Gallium interstitials: calculated maximum shift of a host atom and defect formation energy

Using UPET at the PET-OMat-S level, the maximum shift of a host atom and defect formation energy were computed for 12 gallium interstitials, and the table below reports them.

| crystal | crystal structure | defect | max. shift of a host atom (Å) | defect formation energy (eV) |
|---|---|---|---|---|
| Ga3In2Sb5 | R3m | Ga interstitial, cell of 31 atoms | 0.111 | 0.96 |
| Ga2SbAs | Pmm2 | Ga interstitial, cell of 25 atoms | 0.118 | 1.51 |
| AlGa3InAs5 | R3m | Ga interstitial, cell of 31 atoms | 0.121 | 2.05 |
| Al4GaAs5 | Imm2 | Ga interstitial, cell of 31 atoms | 0.147 | 2.44 |
| AlGa2AsP2 | P3m1 | Ga interstitial, cell of 25 atoms | 0.161 | 2.93 |
| AlGa3P4 | Pmm2 | Ga interstitial, cell of 33 atoms | 0.236 | 3.11 |
| Ga3AlAs4 | R3m | Ga interstitial, cell of 33 atoms | 0.245 | 2.30 |
| Ga3Pt2 | P-3m1 | Ga interstitial, cell of 31 atoms | 0.320 | 2.24 |
| Ga3AlN4 | P3m1 | Ga interstitial, cell of 33 atoms | 0.646 | 8.34 |
| Ga3InN4 | P6_3mc | Ga interstitial, cell of 49 atoms | 1.187 | 5.61 |
| GaBAsP | P3m1 | Ga interstitial, cell of 37 atoms | 1.464 | 2.11 |
| Y3Al2GaIn2N8 | Cm | Ga interstitial, cell of 33 atoms | 1.516 | 4.47 |

Of the crystals in the table, the Ga interstitial in Ga3AlN4 has the highest defect formation energy, at 8.34 eV, and the Ga interstitial in Ga3In2Sb5 the lowest defect formation energy, at 0.96 eV. Comparing the columns shows that a larger maximum shift of a host atom mostly accompanies a higher defect formation energy, even if the pattern has exceptions. The tendency does not hold for the Ga interstitial in AlGa3P4 and the Ga interstitial in GaBAsP. Here the crystal with the higher defect formation energy is the Ga interstitial in AlGa3P4 (3.11 eV against 2.11 eV), but the maximum shift of a host atom of the Ga interstitial in AlGa3P4 (0.236 Å) is smaller than that of the Ga interstitial in GaBAsP (1.464 Å). For the 3 entries that contain nitrogen, the defect formation energy averages 6.14 eV, compared with 2.18 eV for all other entries. Each defect is neutral, and its energy is for atoms exchanged with the pure elements.